**Computed volume per atom, Young's modulus and density of states near the Fermi level for crystals of two elements**

Here we compare 15 crystals of two elements by their volume per atom, Young's modulus and density of states near the Fermi level. Every value comes from an r2SCAN calculation in GPAW 26.7.0.

| crystal | structure | volume per atom (Å³) | Young's modulus (GPa) | DOS within 0.2 eV of the Fermi level (states/eV per atom) |
|---|---|---|---|---|
| BaHg | CsCl type | 36.56 | 36.91 | 0.718 |
| YZn | R-3m | 25.14 | 64.47 | 0.955 |
| YIn3 | Cu3Au type | 24.42 | 75.28 | 0.454 |
| TaAs | rock salt | 18.04 | 153.63 | 0.766 |
| YPd3 | Cu3Au type | 17.22 | 153.08 | 0.391 |
| AlAg3 | Fm-3m | 16.75 | 48.90 | 0.253 |
| NbGe2 | I4/mmm | 16.20 | 295.96 | 0.290 |
| Zn6Mo | Fm-3m | 15.83 | 131.96 | 0.609 |
| LiGa | Fd-3m | 14.95 | 87.56 | 0.132 |
| Cu2Ge | antifluorite | 14.92 | 64.69 | 0.368 |
| GaRu | CsCl type | 13.52 | 270.02 | 0.832 |
| ZnRh | CsCl type | 13.49 | 204.02 | 0.601 |
| TaB | rock salt | 12.07 | 411.97 | 0.171 |
| FeCo | CsCl type | 11.50 | 294.59 | 0.335 |
| Ni3Ru | Cu3Au type | 11.30 | 275.52 | 1.681 |

Crystals with a larger volume per atom mostly have a lower Young's modulus. The trend does not hold for TaAs and Cu2Ge. The volume per atom of TaAs (18.04 Å³) exceeds that of Cu2Ge (14.92 Å³), while the Young's modulus of TaAs (153.63 GPa) is higher than the 64.69 GPa of Cu2Ge. No crystal here has a Young's modulus above that of TaB, 411.97 GPa, and none falls below that of BaHg, 36.91 GPa.